On the band gaps of crystals of space group P4mm that contain iodine

Calculations with HSE06@PBE in GPAW yield the band gaps of 9 crystals of space group P4mm that contain iodine, which the table collects. Relaxation of the crystal structures had been done with PBE before the present calculations. The column of mean atomic mass follows from the chemical formula and was not calculated.

```
crystal       mean atomic mass (u)  band gap (eV)
NaAgHI                       64.69            1.0
In2Tl2IBr2Cl                120.07            2.1
CsTlICl                     124.91            3.3
CsNaHI                       70.95            4.0
RbNaHI                       59.09            4.3
KNaHI                        47.50            4.5
KLiHI                        43.49            4.8
CsRbICl                      95.18            5.0
CsSrICl2                     83.67            5.4
```

The mean atomic mass does not follow the band gap in any recognisable way within this table. No crystal here exceeds CsSrICl2 in band gap, and none falls below NaAgHI.